# Calculated volume per atom, bulk modulus and Debye temperature for crystals that contain vanadium

For 13 crystals that contain vanadium, the volume per atom, bulk modulus and Debye temperature were calculated with MACE-MPA-0, using MACE 0.3.16. The results are given in the following table.

| crystal | volume per atom (Å³) | bulk modulus (GPa) | elastic Debye temperature (K) |
|---|---|---|---|
| Ta4VC5 (C2/m) | 10.816 | 343.86 | 593.9 |
| Ti2VC3 (I4/mmm) | 9.781 | 296.85 | 956.6 |
| V5WN6 (C2/m) | 9.109 | 282.35 | 587.9 |
| TaV2N3 (P-6m2) | 9.532 | 253.96 | 508.8 |
| TiVCo2Si2 (Pmn2_1) | 12.633 | 191.72 | 548.3 |
| VIrSi2 (Pmc2_1) | 13.189 | 173.76 | 282.4 |
| TiVO4 (Pc) | 10.602 | 155.62 | 631.8 |
| ZrV (Cmmm) | 18.310 | 95.08 | 239.6 |
| V2MnCdO7 (C2) | 14.223 | 90.33 | 361.4 |
| VInSe4 (P2_1/c) | 22.392 | 58.64 | 240.3 |
| HfVS4 (Pc) | 17.994 | 48.87 | 279.2 |
| Li2VSe2 (P-4m2) | 21.370 | 27.55 | 229.9 |
| VTl3SeS3 (R3m) | 27.919 | 25.96 | 140.2 |

The highest Debye temperature in the table is that of Ti2VC3, at 956.6 K, and the lowest is that of VTl3SeS3, at 140.2 K. In general, the volume per atom is smaller where the Debye temperature is higher. Ta4VC5 and TaV2N3 do not follow the tendency. The Debye temperature is 593.9 K for Ta4VC5 and 508.8 K for TaV2N3, so higher for Ta4VC5, while the volume per atom of Ta4VC5 (10.816 Å³) is larger than that of TaV2N3 (9.532 Å³). The tendency is broken by Ti2VC3 and V5WN6 as well. The Debye temperature is higher for Ti2VC3 (956.6 K) than for V5WN6 (587.9 K), while the volume per atom of Ti2VC3 (9.781 Å³) is larger than the volume per atom of V5WN6 (9.109 Å³).